Calculated density of states near the Fermi level, maximum atomic spin moment, surface energy and work function of films with (101) faces

Here are 7 films with (101) faces with their density of states near the Fermi level, maximum atomic spin moment, surface energy and work function, all calculated with PBE in GPAW.

```
crystal        crystal structure    film  DOS within 0.2 eV of the Fermi level (states/eV per atom)  max. spin moment of an atom (μB)  surface energy (J/m²)  work function (eV)
CoPt(101)                 P4/mmm   6.5 Å                                                        1.1                              2.02                   1.69                 5.1
CuRh2(101)                I4/mcm   5.5 Å                                                        1.8                              0.17                   1.56                 4.9
FeNi(101)                 P4/mmm   6.2 Å                                                        0.9                              2.78                   2.13                 4.8
LaMn2Ge2(101)             I4/mmm   7.6 Å                                                        0.7                              3.00                   1.32                 4.3
KNi2S2(101)               I4/mmm  11.0 Å                                                        1.0                              0.60                   0.31                 4.2
SrCo2As2(101)             I4/mmm  11.3 Å                                                        0.8                              0.00                   0.90                 4.2
BaMn2P2(101)              I4/mmm   7.3 Å                                                        0.8                              2.82                   1.12                 3.8
```

I see a tendency for the surface energy to be higher in crystals whose work function is larger. Compare KNi2S2(101) with BaMn2P2(101). The work function is 4.2 eV for KNi2S2(101) and 3.8 eV for BaMn2P2(101). The surface energy is 0.31 J/m² and 1.12 J/m². So KNi2S2(101) has the larger work function and yet the lower surface energy. The work function is largest for CoPt(101), at 5.1 eV, and smallest for BaMn2P2(101), at 3.8 eV.